Lattice parameter b, density of states near the Fermi level, lattice parameter a and maximum zone-centre phonon frequency without LO shift in crystals of space group Immm, computed values

For 11 crystals of space group Immm, lattice parameter b, density of states near the Fermi level, lattice parameter a and maximum zone-centre phonon frequency without LO shift were computed using HSE06 in the unnamed code, and the results are collected below.

```
crystal   b (Å)  DOS within 0.2 eV of the Fermi level (states/eV per atom)  a (Å)  max. phonon at Γ, no LO shift (cm⁻¹)
Nb2PtSi2   5.21                                                      0.274  3.756                                518.27
VMo3       4.37                                                      0.359  3.093                                303.41
Nb2NiSi2   5.03                                                      0.190  3.612                                493.90
PtRh2      3.83                                                      1.142  2.706                                186.56
HfTi2C3    4.44                                                      0.100  3.130                                699.06
NbMo3      4.49                                                      0.363  3.166                                275.86
PtRu2      3.77                                                      0.575  2.688                                212.76
TiMo3      4.37                                                      0.448  3.152                                309.22
Nb2CoSi2   5.01                                                      0.436  3.562                                490.95
Ti2VC3     4.23                                                      0.243  2.994                                720.50
Y2TaP3O    4.74                                                      0.043  3.885                                522.51
```

Crystals with a higher maximum zone-centre phonon frequency without LO shift mostly have a lower density of states near the Fermi level, though not in every case. Compare TiMo3 with NbMo3. The maximum zone-centre phonon frequency without LO shift of TiMo3 is 309.22 cm⁻¹, that of NbMo3 275.86 cm⁻¹, and yet the density of states near the Fermi level of TiMo3 (0.448 states/eV per atom) is higher than that of NbMo3 (0.363 states/eV per atom). Here too the tendency breaks down. With 490.95 cm⁻¹, Nb2CoSi2 has a higher maximum zone-centre phonon frequency without LO shift than VMo3 (303.41 cm⁻¹). Its density of states near the Fermi level of 0.436 states/eV per atom is nonetheless higher than the 0.359 states/eV per atom found for VMo3.